Crystals of two elements: mean nearest-neighbour distance and formation energy

Calculations with r2SCAN+rVV10 in VASP gave the mean nearest-neighbour distance and formation energy of the 9 crystals of two elements listed here.

```
crystal	mean nearest-neighbour distance (Å)	formation energy (eV/atom)
TlI (rock salt)	3.48	-0.91
KBi2 (cubic Laves)	3.55	-0.33
TaPt (CsCl type)	2.79	-0.30
NiSe2 (Pa-3)	2.45	-0.29
IrRu3 (Pmm2)	2.65	-0.05
GeTe (Pnma)	2.84	-0.02
NiBi (NiAs type)	2.66	0.00
GeTe (Ibam)	2.77	0.11
Se2C (CdI2 type)	2.25	1.44
```

Crystals with a higher formation energy tended to have a smaller mean nearest-neighbour distance. The tendency did not hold for GeTe (Ibam) and NiSe2. With a higher formation energy (0.11 eV/atom against -0.29 eV/atom), GeTe (Ibam) nevertheless had the larger mean nearest-neighbour distance of the two (2.77 Å against 2.45 Å). No crystal in the table exceeded Se2C in formation energy, which came to 1.44 eV/atom, and none fell below TlI, at -0.91 eV/atom.